The table lists transverse speed of sound, Young's modulus and band gap for 18 crystals of four elements, calculated with PBEsol in VASP.

```
crystal      structure  transverse speed of sound (km/s)  Young's modulus (GPa)  band gap (eV)
Ga2InB2P5        I-4m2                             3.901                 157.66           0.36
Mg4ZnSnO6        P-3m1                             3.735                 182.26           0.56
Y2TaNbO8            P2                             3.303                 189.02           3.55
TiAlCoRh          P4mm                             3.137                 199.54           0.00
BaHf2PbO6         Pmm2                             3.027                 217.68           3.51
Mg4Cu4Sn3Sb      P-43m                             2.575                  99.93           0.00
AlGaNiPd          P4mm                             2.515                 144.02           0.00
Y3ScNi4Bi4       P-43m                             2.493                 139.63           0.19
AlCdAsSe           R3m                             2.323                  68.62           1.03
In2CdSnAs4       I-42m                             2.118                  65.54           0.00
Zn3HgSe2S2        P3m1                             2.105                  67.82           0.67
Zn3CdTe3Se        Pmm2                             1.947                  56.94           0.91
CuTeCN             R3m                             1.892                  38.16           1.39
Cs3RbPd2C4          Cm                             1.730                  35.29           1.65
Rb2NaAuO        P4/mmm                             1.620                  31.82           0.56
In2Ag2Te3Se         C2                             1.554                  39.25           0.00
TaAg3Te2Se2       Cmm2                             1.364                  30.72           1.27
K2PtIBr3          Amm2                             1.208                  16.11           1.18
```

Transverse speed of sound and Young's modulus tend to rise together: where transverse speed of sound is higher, Young's modulus is mostly higher. Against the tendency: transverse speed of sound 3.901 km/s for Ga2InB2P5 and 3.027 km/s for BaHf2PbO6, Young's modulus 157.66 GPa and 217.68 GPa. The Young's modulus of Ga2InB2P5 is thus lower despite its higher transverse speed of sound.

A further exception is Mg4ZnSnO6. Its transverse speed of sound of 3.735 km/s is higher than that of TiAlCoRh (3.137 km/s), but its Young's modulus of 182.26 GPa is lower than the 199.54 GPa of TiAlCoRh. Transverse speed of sound ranges from 1.208 km/s for K2PtIBr3 to 3.901 km/s for Ga2InB2P5.